We calculated the change in volume per atom and substitution energy of 10 tellurium-doped crystals with PBE. The runs were done in VASP 6.6.1. The table below collects the results.

| crystal | crystal structure | defect | change in volume (%) | substitution energy (eV) |
|---|---|---|---|---|
| Li4Br3Cl | Pm-3m | Te-doped, cell of 32 atoms | 4.109 | 3.1 |
| Cs2SnI4Br2 | I4/mmm | Te-doped, cell of 36 atoms | −0.681 | 2.2 |
| InBr | Cmcm | Te-doped, cell of 24 atoms | −3.714 | 1.7 |
| Nb4AsP3 | Pmm2 | Te-doped, cell of 32 atoms | 1.379 | 1.3 |
| ZnS | P6_3mc | Te-doped, cell of 48 atoms | 1.715 | 1.1 |
| AlIn5P6 | P-4m2 | Te-doped, cell of 24 atoms | 4.095 | 0.9 |
| YBe2BrN2 | P-6m2 | Te-doped, cell of 24 atoms | 0.976 | 0.9 |
| AlGa2As2N | Imm2 | Te-doped, cell of 30 atoms | 2.292 | 0.7 |
| SrAuAs | Cmcm | Te-doped, +3% biaxial strain in the (10-10) plane, cell of 24 atoms | 0.908 | 0.2 |
| AgBiS | Pnma | Te-doped, cell of 24 atoms | 2.519 | 0.1 |

We find no clear trend between the change in volume per atom and the substitution energy. At 4.109 %, Te-doped Li4Br3Cl shows the largest change in volume per atom of the set. Te-doped InBr shows the smallest, with −3.714 %. The pure elements serve as the source and sink of atoms for each defect energy. All defects are neutral.